Films that contain arsenic: electron affinity, minimum direct gap and surface energy

Listed below are 11 films that contain arsenic together with their electron affinity, minimum direct gap and surface energy. All values were calculated with PBEsol using Quantum ESPRESSO.

| crystal | crystal structure | film | electron affinity (eV) | minimum direct gap (eV) | surface energy (J/m²) |
|---|---|---|---|---|---|
| AlGa4AsP4(11-20) | R3m | 5.8 Å | 5.1 | 0.448 | 0.906 |
| HfCdAs2O8(100) | I-4m2 | 6.9 Å | 4.8 | 2.997 | 0.480 |
| Al5As4P(100) | I-4 | 17.8 Å | 4.5 | 0.632 | 1.388 |
| In3AsN2(100) | Imm2 | 7.5 Å | 4.4 | 0.768 | 0.797 |
| GaInAsP(010) | Pm | 10.2 Å | 4.1 | 0.933 | 0.648 |
| In2AsP(110) | I-42d | 8.5 Å | 4.0 | 1.043 | 0.602 |
| Ga3In2As5(100) | C2 | 9.2 Å | 4.0 | 0.810 | 0.793 |
| Ga4SbAs3(010) | Cm | 8.2 Å | 3.9 | 1.292 | 0.519 |
| Al3In2As5(11-20) | R3m | 4.1 Å | 3.7 | 1.872 | 0.548 |
| Al3Ga2As3P2(100) | Imm2 | 4.0 Å | 3.7 | 1.737 | 0.671 |
| AgAsO2(001) | C2 | 6.3 Å | 2.9 | 2.299 | 0.319 |

For Al5As4P(100), a surface energy of 1.388 J/m² is calculated, which is the highest in the table. The lowest surface energy is that of AgAsO2(001), 0.319 J/m². Crystals with a larger minimum direct gap tend to have a lower surface energy. Al3Ga2As3P2(100) and In2AsP(110) go against this. Although the minimum direct gap of Al3Ga2As3P2(100) (1.737 eV) is larger than that of In2AsP(110) (1.043 eV), a higher surface energy is obtained for Al3Ga2As3P2(100): 0.671 J/m² against 0.602 J/m². The 4 crystals that contain aluminium have a mean surface energy of 0.878 J/m², the others one of 0.594 J/m².